We calculated the defect formation energy and density of states near the Fermi level of 14 point defects in crystals that contain zirconium using PBE as implemented in VASP 6.6.1. The table below collects the values.

| crystal | crystal structure | defect | defect formation energy (eV) | DOS within 0.4 eV of the Fermi level (states/eV per atom) |
|---|---|---|---|---|
| ZrHfCN | P4/mmm | H interstitial, cell of 33 atoms | 1.5 | 0.244 |
| Zr2CN | P4/mmm | Zr vacancy (next to 5 C and 1 N), cell of 47 atoms | 7.1 | 0.268 |
| Zr4MoC5 | R-3m | Zr vacancy (site 1 of 2), cell of 29 atoms | 7.2 | 0.287 |
| Zr2HfN3 | P-3m1 | N vacancy (site 2 of 4), cell of 35 atoms | 3.2 | 0.295 |
| ZrTiN2 | P-6m2 | N interstitial, cell of 37 atoms | 3.1 | 0.309 |
| ZrNbC2 | R-3m | Nb-on-Zr antisite, cell of 28 atoms | 0.8 | 0.324 |
| ZrTiNbN3 | I4mm | N vacancy (next to 1 Nb, 4 Ti and 1 Zr), −1% biaxial strain in the (001) plane, cell of 29 atoms | 2.3 | 0.392 |
| ZrHfTi2N4 | I-4m2 | N vacancy (next to 1 Hf, 3 Ti and 2 Zr), cell of 31 atoms | 2.8 | 0.422 |
| Zr2Hf2N3 | R3m | N vacancy (next to 6 Zr), cell of 27 atoms | 3.6 | 0.484 |
| Zr3Ag4Ge2 | P-62m | Ag vacancy (9-fold site), cell of 26 atoms | 0.1 | 0.491 |
| ZrTi3Si4 | Pm | Si vacancy (site 2 of 4), cell of 31 atoms | 2.6 | 0.554 |
| ZrWC | P3m1 | W vacancy, cell of 26 atoms | 3.6 | 0.564 |
| ZrMoSi | Fmmm | Si vacancy, cell of 23 atoms | 3.1 | 0.777 |
| ZrHf | WC type | Hf vacancy, cell of 35 atoms | 2.2 | 1.051 |

No crystal in the table exceeded the defect formation energy of the Zr vacancy in Zr4MoC5, which came to 7.2 eV, and none fell below the 0.1 eV of the Ag vacancy in Zr3Ag4Ge2. No clear link between the density of states near the Fermi level and the defect formation energy emerged from these values. All defects were treated as neutral. Their energies assumed that atoms were exchanged with the pure elements.